**Results for crystals of space group C2/c: band gap on the k-point mesh and maximum atomic spin moment**

Scope: 10 crystals of space group C2/c. Quantities: band gap on the k-point mesh and maximum atomic spin moment. Method: r2SCAN, run in VASP. Structures: relaxed in advance with PBE+U, not with the method used for these values. A gap below 0.1 eV counts as zero. The mean atomic mass is not a calculated result. It follows from the chemical formula.

```
crystal	gap on the k-point mesh (eV)	max. spin moment of an atom (μB)	mean atomic mass (u)
Li3FeAs2O8	1.9	4.16	25.32
CaVF5	1.1	1.86	26.57
Na4VBiO6	0.2	1.65	37.32
MnNiAs2O6	0.9	3.03	35.95
LiFe2PbF9	2.4	4.27	38.22
Zr2Ni3O8	0.0	1.38	37.42
In2FeNiO6	0.0	3.95	44.02
V2TlPbF9	0.7	1.89	52.65
MnPdP2O7	1.4	4.59	30.48
LaVSO6	0.9	1.78	35.32
```

As a rule, the band gap on the k-point mesh is larger for the crystals whose maximum atomic spin moment is larger. One exception is In2FeNiO6 against LaVSO6: In2FeNiO6 has the larger maximum atomic spin moment (3.95 μB against 1.78 μB), yet its band gap on the k-point mesh is smaller (0.0 eV against 0.9 eV). Mean band gap on the k-point mesh: 0.3 eV for the 3 crystals that contain nickel, 1.2 eV for the rest.